Band gap on the k-point mesh, volume per atom and maximum atomic spin moment, calculated with PBE+U in VASP, for 12 crystals of space group Cmcm. Values are below. Gaps under 0.1 eV are given as zero. Mean atomic mass was taken from the chemical formula. No calculation involved.

```
crystal      mean atomic mass (u)  gap on the k-point mesh (eV)  volume per atom (Å³)  max. spin moment of an atom (μB)
VTl2F5                         69                           2.6                 20.80                              1.90
NaMnGeO4                       31                           0.0                 11.97                              3.90
Sr3NiRu2O9                     45                           0.3                 12.73                              1.80
CoAuO3                         61                           0.0                 12.02                              2.72
Eu4Pd5P5                       92                           0.0                 20.17                              6.70
Eu2Ta2O7                       71                           0.6                 14.41                              6.72
Gd3Os2Ge3                     134                           0.0                 20.86                              6.92
Gd3AlFe2Ge2                    94                           0.0                 20.63                              7.05
EuRe2SiC                      113                           0.0                 16.32                              6.62
Tl2CoF5                        70                           1.7                 19.83                              3.22
Rb2VOF5                        37                           3.2                 18.80                              0.00
Gd3Rh4Ru                      123                           0.0                 19.24                              6.91
```

The maximum atomic spin moment of Gd3AlFe2Ge2 is the largest here, 7.05 μB. That of Rb2VOF5 is the smallest, 0.00 μB. Where the maximum atomic spin moment is larger, the mean atomic mass is mostly higher as well.

Not all pairs follow. For NaMnGeO4, maximum atomic spin moment is 3.90 μB and mean atomic mass is 31 u. For VTl2F5, maximum atomic spin moment is 1.90 μB and mean atomic mass is 69 u. So the larger maximum atomic spin moment comes with the lower mean atomic mass here. Of these crystals, 3 contain fluorine. Their maximum atomic spin moments average 1.71 μB, against 5.48 μB for the others. Similar maximum atomic spin moment, different mean atomic mass: Eu2Ta2O7 (6.72 μB, 71 u) and EuRe2SiC (6.62 μB, 113 u).